### Crystals that contain aluminium: calculated maximum atomic spin moment, density of states near the Fermi level and degree of spin polarisation near the Fermi level

Here we give the maximum atomic spin moment, density of states near the Fermi level and degree of spin polarisation near the Fermi level for 6 crystals that contain aluminium. These are calculated values, obtained with LDA in VASP. The atomic positions and cell shapes had already been relaxed with r2SCAN, not with the method used for these calculations. Unlike the other columns, the mean atomic mass comes from the formula alone, not from the calculations.

| crystal | max. spin moment of an atom (μB) | DOS within 0.2 eV of the Fermi level (states/eV per atom) | degree of spin polarisation (%) | mean atomic mass (u) |
|---|---|---|---|---|
| Mn2AlCo4Ge (P4/mmm) | 2.726 | 0.419 | 93.62 | 55.65 |
| MnAl (CsCl type) | 1.876 | 1.196 | 77.24 | 40.96 |
| AlCo2 (P-3m1) | 1.573 | 1.281 | 54.47 | 48.28 |
| TiAlCu (Imma) | 0.502 | 1.043 | 13.90 | 46.13 |
| V2Zn5Al (C222) | 1.393 | 0.998 | 6.82 | 56.97 |
| TaAlCo2 (Heusler) | 0.711 | 0.882 | 6.56 | 81.45 |

Where the mean atomic mass is higher, the density of states near the Fermi level is usually lower. The trend has exceptions. AlCo2 has a higher mean atomic mass than MnAl (48.28 u against 40.96 u), yet its density of states near the Fermi level, 1.281 states/eV per atom, is higher than that of MnAl, 1.196 states/eV per atom. Of all the crystals in the table, AlCo2 has the highest density of states near the Fermi level (1.281 states/eV per atom) and Mn2AlCo4Ge has the lowest density of states near the Fermi level (0.419 states/eV per atom).